Mean nearest-neighbour distance, lattice parameter c, band gap and density of crystals of space group Pm that contain nitrogen

Listed: mean nearest-neighbour distance, lattice parameter c, band gap and density of 15 crystals of space group Pm that contain nitrogen, computed with LAK in VASP 6.6.1.

\begin{tabular}{lrrrr}
\hline
crystal & mean nearest-neighbour distance (Å) & c (Å) & band gap (eV) & density (g/cm³) \\
\hline
Sc2ZnSnN4 & 2.07 & 6.08 & 1.40 & 4.73 \\
ScGa2BN4 & 1.78 & 5.45 & 2.81 & 4.75 \\
ScZnAlSnN4 & 2.00 & 5.87 & 1.43 & 4.88 \\
AlGa2BN4 & 1.76 & 5.29 & 3.67 & 4.89 \\
Al2GaInN4 & 1.93 & 5.69 & 2.39 & 5.05 \\
GaInAsN & 2.20 & 6.64 & 0.00 & 5.70 \\
Ga2InBN4 & 1.79 & 5.49 & 1.87 & 5.89 \\
Ti4Nb2C3N3 & 2.16 & 7.64 & 0.00 & 5.95 \\
AlIn3N4 & 2.04 & 6.03 & 0.95 & 6.07 \\
ZnGa2SnN4 & 1.98 & 5.74 & 0.82 & 6.12 \\
Ti4NbRuC3N3 & 2.13 & 7.66 & 0.00 & 6.14 \\
GaIn2BN4 & 1.83 & 5.75 & 1.16 & 6.25 \\
Zn6WTeN8 & 1.97 & 5.74 & 1.82 & 6.56 \\
NbVCN & 2.16 & 5.86 & 0.00 & 6.84 \\
TaNbCN & 2.25 & 6.06 & 0.00 & 10.88 \\
\hline
\end{tabular}

A larger band gap mostly goes with a smaller mean nearest-neighbour distance here. Against this trend, the mean nearest-neighbour distance of Sc2ZnSnN4 (2.07 Å) is larger than that of ZnGa2SnN4 (1.98 Å), even though the band gap of Sc2ZnSnN4 (1.40 eV) is larger than that of ZnGa2SnN4 (0.82 eV). TaNbCN has the largest mean nearest-neighbour distance in the table, at 2.25 Å. AlGa2BN4 has the smallest, at 1.76 Å. It is not shown by calculations of this kind that all these crystals can be made. Some have only been described on paper.